## Computed values of maximum gap near the Fermi level and defect formation energy: point defects in crystals that contain silver

Values of maximum gap near the Fermi level and defect formation energy are given for 10 point defects in crystals that contain silver. All were calculated with PBEsol in the unnamed code.

```
crystal       crystal structure                                               defect  max. gap near the Fermi level (eV)  defect formation energy (eV)
BaAg2O2                I4_1/amd                         Ba vacancy, cell of 29 atoms                                 1.8                         6.225
In5AgSe4S4                P-42m           In vacancy (next to 4 S), cell of 27 atoms                                 0.7                         3.652
AlGaAg2S4                   I-4                   Ag-on-S antisite, cell of 32 atoms                                 1.1                         3.584
CuAgI2                     P3m1  I vacancy (next to 1 Ag and 3 Cu), cell of 35 atoms                                 0.5                         3.271
NaLiAg2Cl4                 Pmm2                  Ag-on-Li antisite, cell of 32 atoms                                 1.6                         2.790
InAgSe2O8                  C2/m                    Se interstitial, cell of 37 atoms                                 0.9                         0.793
KAgTe                    P4/nmm                         Ag vacancy, cell of 23 atoms                                 0.9                         0.440
LuV4AgO12                   P-1                     V interstitial, cell of 37 atoms                                 1.0                        -0.194
BaLiAgGeSe4                 I-4                    Li interstitial, cell of 33 atoms                                 0.6                        -0.415
CsKAg4IBrCl4                 Pm                    Li interstitial, cell of 25 atoms                                 1.4                        -0.982
```

Sorting the entries by defect formation energy does not bring the maximum gap near the Fermi level into any clear order. The defect formation energy is highest for the Ba vacancy in BaAg2O2 (6.225 eV) and lowest for the Li interstitial in CsKAg4IBrCl4 (-0.982 eV).